In the table that follows, 17 crystals that contain silicon are listed together with their band gap, bulk modulus, shear modulus and mean nearest-neighbour distance, as calculated with HISS in the unnamed code.

```
crystal,structure,band gap (eV),bulk modulus (GPa),shear modulus (GPa),mean nearest-neighbour distance (Å)
BaMgSi3,I-4m2,0.00,53,12.8,2.8045
MgAg2SiSe4,I-42m,2.28,54,17.2,2.4098
MgCuAgSiSe4,I-4,2.40,59,21.6,2.3821
MgCu2SiSe4,I-42m,2.62,65,27.1,2.3550
Cd2Si,antifluorite,0.00,64,28.2,2.7755
Zn2Si,antifluorite,0.00,82,39.2,2.5443
Mg3ZnSi2,Pn-3m,0.00,62,46.7,2.6959
Ca6SiGeO2,P4/mmm,0.70,66,57.8,2.5442
NiSi2,fluorite,0.00,176,59.2,2.3157
ZrTa2SiC4,P3m1,0.00,199,70.6,2.0035
HfTa2SiC4,P3m1,0.00,204,76.5,2.0037
Ti2SiGeO8,I-4m2,5.27,266,90.3,1.7117
SiGeSn2O8,I-4m2,5.17,246,92.7,1.7356
HfZn2SiO6,R3,6.56,239,119.3,1.8504
Zn2SiSnO6,R3,5.46,253,121.4,1.8494
Ca2SiGeO6,Fm-3m,5.46,242,159.2,1.9399
CaSiO3,cubic perovskite,7.32,260,179.8,1.9233
```

As a rule, though not without exceptions, the crystals with the higher shear moduli are also those with the higher bulk moduli. The tendency does not hold for Ca2SiGeO6 and Ti2SiGeO8. Here Ca2SiGeO6 has the higher shear modulus (159.2 GPa, against 90.3 GPa for Ti2SiGeO8), but its bulk modulus, 242 GPa, is lower than the 266 GPa found for Ti2SiGeO8. When the 5 crystals that contain magnesium are taken separately, their bulk moduli average 59 GPa. The other crystals average 191 GPa. The values of the bulk modulus extend from 53 GPa, obtained for BaMgSi3, up to 266 GPa, obtained for Ti2SiGeO8.